The following table contains the formation energy and maximum zone-centre phonon frequency without LO shift of 10 crystals of space group C2/m. None of the values are measured. They were obtained from calculations with SevenNet-l3i5 in SevenNet 0.13.0. While the other quantities were calculated, the mean atomic mass is obtained simply from the formula.

| crystal | formation energy (eV/atom) | max. phonon at Γ, no LO shift (cm⁻¹) | mean atomic mass (u) |
|---|---|---|---|
| La3Se4Br | -1.9336 | 203.78 | 101.6 |
| Y4SbClO4 | -2.9015 | 494.35 | 57.7 |
| Ta2Nb2CrN5 | -0.8063 | 521.92 | 67.0 |
| Ti2TaNb2N5 | -1.2831 | 574.76 | 53.3 |
| KCu7O4 | -0.5392 | 613.56 | 45.7 |
| Ti3CN2 | -1.5101 | 632.05 | 30.6 |
| GdAlO3 | -3.0636 | 758.16 | 46.4 |
| ScBN2 | -0.8061 | 1093.91 | 20.9 |
| MgP2O6 | -2.1351 | 1228.21 | 20.2 |
| Li2Au3H6 | 0.0015 | 1849.66 | 55.5 |

In general, the maximum zone-centre phonon frequency without LO shift is lower where the mean atomic mass is higher, with some exceptions. Not every pair follows this rule. With 55.5 u against 30.6 u, Li2Au3H6 has a higher mean atomic mass than Ti3CN2, but its maximum zone-centre phonon frequency without LO shift is higher: 1849.66 cm⁻¹ compared with 632.05 cm⁻¹. The highest maximum zone-centre phonon frequency without LO shift in the table belongs to Li2Au3H6 (1849.66 cm⁻¹), while La3Se4Br has the lowest (203.78 cm⁻¹).